For 12 crystals of space group Fm-3m we computed the transverse speed of sound and band gap with PBE in VASP, and the results are collected in the table. The mean atomic mass is not a calculated property here. It is taken straight from the composition given by the formula. Bear in mind that these calculations say nothing about whether every crystal here can be made, and some are known only on paper.

```
crystal    mean atomic mass (u)  transverse speed of sound (km/s)  band gap (eV)
Sr6SnPbO2                  88.4                               2.6          0.000
AgAu7                     185.8                               1.2          0.000
CaTa2O6                    55.3                               4.0          2.099
Ba2TiTaO6                  59.9                               3.7          0.000
Fe3Si                      48.9                               3.6          0.000
Ta3W                      181.7                               2.1          0.000
Ba6SnPbO2                 118.2                               2.1          0.000
BaCaTi2O6                  36.9                               4.6          1.774
TaW3                      183.1                               2.6          0.000
Cs2NaBiF6                  61.2                               1.8          5.033
Ca6SnPbO2                  59.8                               3.2          0.000
Cs2SnCl6                   66.4                               1.2          2.666
```

Crystals with a higher transverse speed of sound tend to have a lower mean atomic mass, though this is not a strict rule. Compare TaW3 with Cs2SnCl6. Although TaW3 has a higher transverse speed of sound (2.6 km/s versus 1.2 km/s), its mean atomic mass is higher (183.1 u versus 66.4 u). A further exception is Sr6SnPbO2 compared with Cs2NaBiF6: Sr6SnPbO2 has the higher transverse speed of sound (2.6 km/s against 1.8 km/s), yet its mean atomic mass is higher (88.4 u against 61.2 u). Averaged over the 3 crystals that contain calcium, the transverse speed of sound is 3.9 km/s. For the remaining crystals the average is 2.3 km/s.